Formation energy and maximum zone-centre phonon frequency without LO shift in crystals that contain lead

Calculations with PBE in GPAW give the formation energy and maximum zone-centre phonon frequency without LO shift shown here. The set holds 8 crystals that contain lead.

| crystal | structure | formation energy (eV/atom) | max. phonon at Γ, no LO shift (cm⁻¹) |
|---|---|---|---|
| HgPbTeSe | Pmm2 | -0.224 | 128 |
| LaIrPb3 | I4mm | -0.213 | 168 |
| SnPb2Se2S | P3m1 | -0.506 | 190 |
| Pb3SeS2 | P-3m1 | -0.550 | 220 |
| ZrPbSeO2 | P4/mmm | -1.854 | 368 |
| Ba2SnPbO6 | Fm-3m | -1.912 | 665 |
| SrSn2PbO6 | Fm-3m | -1.751 | 769 |
| PbBIF4 | F-43m | -2.196 | 988 |

Compare the two ends. LaIrPb3 shows the highest formation energy, -0.213 eV/atom. PbBIF4 shows the lowest formation energy, -2.196 eV/atom. There is a tendency here. Crystals with a higher formation energy mostly show a lower maximum zone-centre phonon frequency without LO shift.

Not every crystal fits. LaIrPb3 has a higher formation energy than HgPbTeSe (-0.213 eV/atom against -0.224 eV/atom), but a higher maximum zone-centre phonon frequency without LO shift (168 cm⁻¹ against 128 cm⁻¹). Group the crystals by whether they contain oxygen. There are 3 that do, with a mean formation energy of -1.839 eV/atom. The others have a mean of -0.738 eV/atom.